**Crystals that contain chromium: degree of spin polarisation near the Fermi level and density of states near the Fermi level**

For 18 crystals that contain chromium, the degree of spin polarisation near the Fermi level and density of states near the Fermi level given below were calculated at the r2SCAN level using VASP 6.6.1. Prior to these calculations, all structures were relaxed using rev-vdW-DF2.

| crystal | structure | degree of spin polarisation (%) | DOS within 0.2 eV of the Fermi level (states/eV per atom) |
|---|---|---|---|
| CrPI | P-6m2 | 100 | 0.608 |
| Cr2SbTe2 | P6_3/mmc | 41 | 0.291 |
| CrTl2Co3Se4 | P-4m2 | 18 | 0.803 |
| CrPSe3 | C2/m | 5 | 0.390 |
| Cr2PtTe4Se2 | P3m1 | 26 | 0.365 |
| CrBiS2Br2 | Pmm2 | 99 | 0.171 |
| CrPtSe4 | P2/m | 19 | 0.387 |
| CrPS3 | C2/m | 37 | 0.311 |
| CrPTe3 | C2/m | 15 | 0.342 |
| CrSe2 | CdI2 type | 54 | 0.474 |
| Cr2TeSe | P4mm | 62 | 0.465 |
| CrPtS4 | P2/m | 22 | 0.383 |
| CrBr2 | CdI2 type | 100 | 1.269 |
| CrSbI | P-6m2 | 74 | 0.754 |
| TaCrTe4 | P2/m | 11 | 0.262 |
| TiCrS4 | P2/m | 59 | 0.348 |
| Cr2SnPbO6 | P4mm | 100 | 0.338 |
| Zn3CrTl2Se4 | P-4m2 | 33 | 0.316 |

In the series CrPS3 37 %, CrPSe3 5 %, CrPTe3 15 %, where one element moves down its group, the degree of spin polarisation near the Fermi level does not change in one direction throughout. The density of states near the Fermi level and the degree of spin polarisation near the Fermi level of these crystals do not appear to be related in any systematic way. Although their density of states near the Fermi level is almost equal, at 0.342 states/eV per atom for CrPTe3 and 0.338 states/eV per atom for Cr2SnPbO6, the two differ markedly in degree of spin polarisation near the Fermi level: 15 % against 100 %. Of the crystals listed, 3 contain platinum. Their mean degree of spin polarisation near the Fermi level is 22 %, while that of the others is 54 %.